### Band gap, lattice parameter a and minimum optical phonon frequency across crystals of space group R3

The table lists band gap, lattice parameter a and minimum optical phonon frequency for 15 crystals of space group R3, calculated with rVV10 in the unnamed plane-wave code.

| crystal | band gap (eV) | a (Å) | min. optical phonon at Γ (cm⁻¹) |
|---|---|---|---|
| Ti3Te5Se | 0.00 | 6.57 | 85.0 |
| GaAsP2S6 | 0.93 | 6.42 | 35.2 |
| Sn3TeSe5 | 0.00 | 6.93 | 48.4 |
| GaAsP2Se6 | 0.51 | 6.74 | 33.5 |
| Cr2SiGeS6 | 0.63 | 6.05 | 125.2 |
| Zr3Te5Se | 0.00 | 6.89 | 65.6 |
| Sn3SeS5 | 0.81 | 6.53 | 64.5 |
| Hf3Te5Se | 0.00 | 6.88 | 53.2 |
| Cr2SiGeTe6 | 0.36 | 6.94 | 73.0 |
| Ti3SeS5 | 0.00 | 5.99 | 85.0 |
| Nb3SeS5 | 0.00 | 5.94 | 92.6 |
| Cr2SiGeSe6 | 0.71 | 6.38 | 97.8 |
| TiFeI6 | 0.18 | 7.00 | -134.5 |
| Zr3SeS5 | 0.71 | 6.45 | 59.4 |
| PtIClO8 | 0.39 | 5.03 | -57.8 |

No monotonic trend in band gap down the group: Cr2SiGeS6 0.63 eV, Cr2SiGeSe6 0.71 eV, Cr2SiGeTe6 0.36 eV. No clear link between band gap and lattice parameter a appears in these data. The 5 crystals that contain tellurium have a mean band gap of 0.07 eV. The others average 0.49 eV. Phonon table: any negative frequency listed is an imaginary one and shows that this form of the structure is not stable.